### Distance to the site's neighbours and change in volume per atom in a set of point defects in crystals that contain silicon

Below are the distance to the site's neighbours and change in volume per atom of 8 point defects in crystals that contain silicon. We calculated them with PET-MAD-S 1.6, using UPET 0.3.1.

```json
[
  {"crystal": "MoSiC2", "crystal structure": "P3m1", "defect": "P-doped, cell of 48 atoms", "mean distance to neighbours (Å)": 2.2932, "change in volume (%)": 1.83},
  {"crystal": "WMo2Si6", "crystal structure": "C222", "defect": "12.5% Ta", "mean distance to neighbours (Å)": 2.6272, "change in volume (%)": 0.55},
  {"crystal": "Zr3HfSi4S4", "crystal structure": "I4mm", "defect": "12.5% As", "mean distance to neighbours (Å)": 2.6957, "change in volume (%)": 0.53},
  {"crystal": "KLaSiS4", "crystal structure": "P2_1/m", "defect": "Ba-doped, cell of 28 atoms", "mean distance to neighbours (Å)": 3.1557, "change in volume (%)": 2.49},
  {"crystal": "HfSiC2", "crystal structure": "Cmc2_1", "defect": "Bi-doped, +1.5% biaxial strain in the (10-10) plane, cell of 32 atoms", "mean distance to neighbours (Å)": 2.2565, "change in volume (%)": 2.07},
  {"crystal": "Si3GeC2", "crystal structure": "C222", "defect": "Bi-doped, cell of 24 atoms", "mean distance to neighbours (Å)": 2.4766, "change in volume (%)": 3.28},
  {"crystal": "PdPtSi2", "crystal structure": "Pmc2_1", "defect": "25% Ge", "mean distance to neighbours (Å)": 2.6490, "change in volume (%)": 2.39},
  {"crystal": "AlCo2Si2", "crystal structure": "P-3m1", "defect": "In-doped, cell of 45 atoms", "mean distance to neighbours (Å)": 2.6605, "change in volume (%)": 1.90}
]
```

Ba-doped KLaSiS4 has the largest distance to the site's neighbours in the table, at 3.1557 Å. Bi-doped HfSiC2 has the smallest distance to the site's neighbours, at 2.2565 Å. These crystals show no clear relation between change in volume per atom and distance to the site's neighbours. Take the averages. The 3 crystals that contain carbon come to 2.3421 Å in distance to the site's neighbours, and the rest to 2.7576 Å.